The table covers 11 crystals that contain germanium. Its columns give the isotopically pure lattice thermal conductivity at 300 K, formation energy and mean nearest-neighbour distance, as calculated with r2SCAN in the unnamed plane-wave code.

\begin{tabular}{lrrrr}
\hline
crystal & structure & lattice thermal conductivity at 300 K, single isotopes (W/(m K)) & formation energy (eV/atom) & mean nearest-neighbour distance (Å) \\
\hline
Si7Ge5 & P3m1 & 65 & 0.0305 & 2.38 \\
SiGe3 & P-3m1 & 52 & 0.0155 & 2.41 \\
Si3Ge4Sn & R3m & 44 & 0.0660 & 2.42 \\
Ge11Sn3 & R3m & 24 & 0.0496 & 2.51 \\
CuGeAsS & R3m & 15 & -0.2772 & 2.28 \\
CuGeAsSe & R3m & 14 & -0.1953 & 2.37 \\
CuGeAsTe & R3m & 13 & -0.0553 & 2.44 \\
HfGe2SnO8 & I-4 & 7 & -2.2769 & 1.83 \\
Cu2GeS3 & Imm2 & 7 & -0.4274 & 2.25 \\
Cu2GeSe3 & Imm2 & 6 & -0.2945 & 2.39 \\
HfGe2N4 & R3m & 5 & -0.4914 & 1.97 \\
\hline
\end{tabular}

The isotopically pure lattice thermal conductivity at 300 K of Si7Ge5 is 65 W/(m K). This is the highest value in the table. The isotopically pure lattice thermal conductivity at 300 K of HfGe2N4 is the lowest, at 5 W/(m K). The isotopically pure lattice thermal conductivity at 300 K and the formation energy tend to rise together. A higher isotopically pure lattice thermal conductivity at 300 K usually goes with a higher formation energy. Si7Ge5 and Si3Ge4Sn are an exception. Si7Ge5 has the higher isotopically pure lattice thermal conductivity at 300 K (65 W/(m K) against 44 W/(m K)). Yet its formation energy is lower, at 0.0305 eV/atom against 0.0660 eV/atom. SiGe3 and Ge11Sn3 likewise depart from the pattern. Although SiGe3 has a higher isotopically pure lattice thermal conductivity at 300 K (52 W/(m K) versus 24 W/(m K)), its formation energy is lower (0.0155 eV/atom versus 0.0496 eV/atom). The isotopically pure lattice thermal conductivity at 300 K decreases steadily along the series CuGeAsS 15 W/(m K), CuGeAsSe 14 W/(m K), CuGeAsTe 13 W/(m K).